Listed below are the distance to the site's neighbours, maximum gap near the Fermi level and change in volume per atom of 16 point defects in crystals that contain silicon. The values were calculated with VASP at the PBE level.

| crystal | crystal structure | defect | mean distance to neighbours (Å) | max. gap near the Fermi level (eV) | change in volume (%) |
|---|---|---|---|---|---|
| TiSiO4 | C2 | 4.17% N, +0.5% biaxial strain in the (110) plane | 1.80 | 2.59 | 0.23 |
| Si5GeN8 | I-4 | C-doped, cell of 28 atoms | 1.84 | 2.12 | 1.16 |
| MgSiO3 | C2/m | Ag-doped, cell of 30 atoms | 2.27 | 2.43 | 2.98 |
| Si5Ge | P3m1 | C-doped, cell of 36 atoms | 2.01 | 0.48 | -3.75 |
| Si3N4 | P31c | B-doped, cell of 28 atoms | 1.61 | 4.60 | -2.68 |
| Si3SnO8 | P2/m | 12.5% N | 1.97 | 1.97 | 1.71 |
| HfSi3O8 | P2/m | 6.25% N | 1.98 | 1.15 | 0.62 |
| Si3Ge2O10 | C2 | In-doped, cell of 30 atoms | 2.05 | 3.96 | 3.37 |
| SiGe | Pmm2 | Bi-doped, cell of 32 atoms | 2.69 | 0.36 | 2.40 |
| SiC | I-4m2 | Al-doped, +0.5% biaxial strain in the (001) plane, cell of 32 atoms | 1.99 | 1.35 | 0.53 |
| BaAlSiH | P3m1 | 11.1% P, +0.5% biaxial strain in the (0001) plane | 2.54 | 0.67 | -0.24 |
| Si3Ge3N8 | R-3m | O-doped, cell of 28 atoms | 2.03 | 1.60 | 1.01 |
| Si3GeO8 | P2/m | 8.33% B | 1.95 | 3.35 | 0.87 |
| VCoSi | half-Heusler | 25% Ti | 2.41 | 0.49 | 2.06 |
| ScTaSi2O8 | I-4m2 | 25% Al | 1.75 | 3.37 | 1.89 |
| Si2GeN4 | I-42d | Se-doped, cell of 28 atoms | 2.31 | 0.83 | 6.39 |

A larger distance to the site's neighbours is generally accompanied by a smaller maximum gap near the Fermi level, although the trend is not strict. An exception is provided by Ag-doped MgSiO3 and HfSi3O8 with 6.25% N: Ag-doped MgSiO3 has the larger distance to the site's neighbours (2.27 Å against 1.98 Å), yet its maximum gap near the Fermi level is larger (2.43 eV against 1.15 eV). Among the crystals listed, B-doped Si3N4 exhibits the largest maximum gap near the Fermi level, at 4.60 eV, while Bi-doped SiGe exhibits the smallest, at 0.36 eV.